# Survey of films with (010) faces: electron affinity, minimum direct gap and ionisation energy

Each of the 8 films with (010) faces in the table has its electron affinity, minimum direct gap and ionisation energy from a calculation with vdW-DF2, run in SIESTA. Before these calculations, all structures were relaxed with a different method, PBEsol.

<table>
<tr><th>crystal</th><th>crystal structure</th><th>film</th><th>electron affinity (eV)</th><th>minimum direct gap (eV)</th><th>ionisation energy (eV)</th></tr>
<tr><td>GaInN2(010)</td><td>Cm</td><td>8.4 Å</td><td>4.94</td><td>0.76</td><td>5.70</td></tr>
<tr><td>PdSeS(010)</td><td>P2_1/c</td><td>5.7 Å</td><td>4.92</td><td>0.78</td><td>5.49</td></tr>
<tr><td>Pb2O3(010)</td><td>Cmcm</td><td>22.2 Å</td><td>4.29</td><td>1.16</td><td>5.34</td></tr>
<tr><td>NaLiY2Se4(010)</td><td>C2/m</td><td>10.1 Å</td><td>3.22</td><td>1.41</td><td>4.63</td></tr>
<tr><td>Ge3Sn(010)</td><td>P2_1/m</td><td>6.2 Å, H-capped</td><td>3.68</td><td>1.60</td><td>5.28</td></tr>
<tr><td>KIO3(010)</td><td>P2_1/m</td><td>12.7 Å</td><td>2.94</td><td>3.40</td><td>6.32</td></tr>
<tr><td>CaCdS2O8(010)</td><td>Amm2</td><td>6.9 Å</td><td>4.04</td><td>3.86</td><td>7.83</td></tr>
<tr><td>YTaO4(010)</td><td>P2/c</td><td>5.4 Å</td><td>3.15</td><td>4.67</td><td>7.82</td></tr>
</table>

Of all entries, YTaO4(010) shows the largest minimum direct gap and GaInN2(010) the smallest minimum direct gap. There is a tendency for the minimum direct gap to be smaller in crystals whose electron affinity is larger. CaCdS2O8(010) and NaLiY2Se4(010) go against the tendency. With 4.04 eV against 3.22 eV, the electron affinity of CaCdS2O8(010) is larger, while its minimum direct gap, 3.86 eV, is larger than that of NaLiY2Se4(010), 1.41 eV. The 4 crystals that contain oxygen have a mean minimum direct gap of 3.27 eV, the others one of 1.14 eV.